For 9 crystals that contain cobalt, the table gives degree of spin polarisation near the Fermi level, density of states near the Fermi level and net spin moment per atom as calculated with PBE in GPAW. All structures come from an earlier relaxation with PBEsol, a different method.

```
crystal	structure	degree of spin polarisation (%)	DOS within 0.2 eV of the Fermi level (states/eV per atom)	net moment per atom (μB)
GaCoRe2	Heusler	47	1.347	0.287
In2Co3Ni	Amm2	66	1.314	0.670
Co3NiIr2	C2/m	15	1.302	0.915
MnCoPdPt	Pmmm	17	1.135	1.389
Co2NiCu	Cmmm	71	1.123	0.962
CoAg	R-3m	72	1.038	0.853
Co3Pd	Fm-3m	74	1.030	1.411
K3CoF6	Fm-3m	100	0.756	0.399
SrCaCo2O5	Pmmm	85	0.632	0.552
```

- Of the crystals in the table, K3CoF6 has the highest degree of spin polarisation near the Fermi level, 100 %, and Co3NiIr2 the lowest degree of spin polarisation near the Fermi level, 15 %.
- As a rule, a higher degree of spin polarisation near the Fermi level goes with a lower density of states near the Fermi level in this table.
- Against the trend, the density of states near the Fermi level of GaCoRe2 (1.347 states/eV per atom) is higher than that of Co3NiIr2 (1.302 states/eV per atom), even though the degree of spin polarisation near the Fermi level of GaCoRe2 is higher, 47 % against 15 %.
- Comparing In2Co3Ni with MnCoPdPt gives a further exception: the degree of spin polarisation near the Fermi level is higher for In2Co3Ni (66 %) than for MnCoPdPt (17 %), but the density of states near the Fermi level is higher for In2Co3Ni (1.314 states/eV per atom) than for MnCoPdPt (1.135 states/eV per atom).